Table of density, formation energy and maximum atomic spin moment: crystals that contain platinum

For 10 crystals that contain platinum, the density, formation energy and maximum atomic spin moment below were computed with PBEsol using VASP. The column of mean atomic mass is taken from the formula alone.

| crystal | structure | mean atomic mass (u) | density (g/cm³) | formation energy (eV/atom) | max. spin moment of an atom (μB) |
|---|---|---|---|---|---|
| Pt2Re2SnSb | R3m | 167.2 | 14.44 | 0.620 | 1.391 |
| Co3NiCu5Pt | P4mm | 74.8 | 10.83 | 0.137 | 1.661 |
| NiPtRh6 | P-6m2 | 108.9 | 13.44 | 0.063 | 0.835 |
| Fe6CoPt | Amm2 | 73.6 | 10.36 | -0.022 | 2.703 |
| FeCo3Ni3Pt | P-4m2 | 75.5 | 11.26 | -0.036 | 2.666 |
| Fe4Ni3Pt | C2/m | 74.3 | 10.74 | -0.089 | 2.623 |
| Fe2Co3Pt3 | P4mm | 109.2 | 14.49 | -0.097 | 2.886 |
| MnFe2PtB2 | Cmm2 | 63.9 | 10.94 | -0.205 | 2.122 |
| AlNi6Pt | P4/mmm | 71.8 | 10.58 | -0.241 | 0.330 |
| EuPt3 | Fm-3m | 184.3 | 17.24 | -0.386 | 6.292 |

Where the density is higher, the mean atomic mass tends to be higher too. Compare MnFe2PtB2 and Fe6CoPt: the density is 10.94 g/cm³ against 10.36 g/cm³, so higher for MnFe2PtB2, but the mean atomic mass of MnFe2PtB2, 63.9 u, is lower than the 73.6 u of Fe6CoPt. The lower density of Fe6CoPt comes from its larger volume per atom, 11.80 Å³ against 9.70 Å³ for MnFe2PtB2. This outweighs its heavier atoms. The density ranges from 10.36 g/cm³ for Fe6CoPt to 17.24 g/cm³ for EuPt3.